# Calculated densities of states near the Fermi level for a set of crystals that contain titanium

This screening covered 10 crystals that contain titanium. Their densities of states near the Fermi level were computed with vdW-DF in SIESTA and are collected in the table. All calculations start from structures previously relaxed with r2SCAN. Unlike the other columns, the mean atomic mass comes from the formula alone, not from the calculations.

| crystal | DOS within 0.2 eV of the Fermi level (states/eV per atom) | mean atomic mass (u) |
|---|---|---|
| TiIr2Mo5 (P-4m2) | 1.0 | 114.01 |
| TiSe (WC type) | 0.2 | 63.42 |
| HfTi2NbSi4 (Pmmm) | 0.6 | 59.93 |
| ZrHfTi2Si4 (Pmmm) | 0.5 | 59.72 |
| TiTaNbC3 (P3m1) | 0.3 | 59.63 |
| Hf2Ti3N5 (I4/mmm) | 0.4 | 57.06 |
| Ti3Nb3C4 (P-3m1) | 0.5 | 47.04 |
| Ti2AlCu (P2_1/m) | 0.8 | 46.57 |
| TiVC2 (R-3m) | 0.4 | 30.71 |
| TiSiC2 (Pmm2) | 0.4 | 24.99 |

Set against the mean atomic mass, the density of states near the Fermi level of these crystals shows no evident trend. At the two ends of the density of states near the Fermi level range stand TiIr2Mo5, at the top with 1.0 states/eV per atom, and TiSe, at the bottom with 0.2 states/eV per atom.

Calculations of this kind do not show whether all of these crystals can be made, and some of them exist only on paper.